Distance to the site's neighbours and change in volume per atom of point defects in crystals that contain selenium

Below are the distance to the site's neighbours and change in volume per atom of 17 point defects in crystals that contain selenium. None of these values is measured: each was calculated with CHGNet 0.3.0, using the chgnet package.

| crystal | crystal structure | defect | mean distance to neighbours (Å) | change in volume (%) |
|---|---|---|---|---|
| MnNiTeSe | P3m1 | 25% P | 2.31 | -7.29 |
| Na3BiSe4 | I-43m | Sb-doped, cell of 32 atoms | 2.54 | 1.67 |
| CuBiSeO | P4/nmm | Br-doped, cell of 32 atoms | 3.23 | 3.10 |
| GaCuSe2 | I-42d | 25% Cd | 2.66 | 5.03 |
| Cd2SeS | R-3m | As-doped, cell of 28 atoms | 2.78 | 0.10 |
| Cd4Se3S | R3m | Bi-doped, cell of 32 atoms | 2.76 | 1.33 |
| Sn4Te2SeS5 | Cm | 25% I | 3.34 | 1.65 |
| ZnCd2Te2Se | Imm2 | Mg-doped, cell of 30 atoms | 2.72 | 0.80 |
| Cd2Hg3Te3Se2 | Cm | P-doped, cell of 30 atoms | 2.53 | -0.90 |
| Sn4Bi2Se7 | C2/m | 25% Sb | 2.96 | 0.26 |
| Mg8SeS7 | P3m1 | 4.76% P | 2.56 | 0.29 |
| MgCdSeS | R3m | 25% Br | 2.81 | 1.57 |
| MnZn5Se6 | Pmm2 | Bi-doped, cell of 24 atoms | 2.78 | 2.62 |
| SnPbTeSe | R3m | 14.3% Sb | 3.20 | -0.48 |
| Cd4TeSe3 | P3m1 | 8.33% Sb | 2.79 | 1.16 |
| Tl3AsSe3 | R3m | Zn-doped, cell of 28 atoms | 2.43 | 2.93 |
| PbSe | rock salt | 6.25% Na | 3.08 | -1.36 |

For this set of crystals, the change in volume per atom neither rises nor falls consistently with the distance to the site's neighbours. Of the crystals in the table, GaCuSe2 with 25% Cd has the largest change in volume per atom (5.03 %) and MnNiTeSe with 25% P the smallest change in volume per atom (-7.29 %).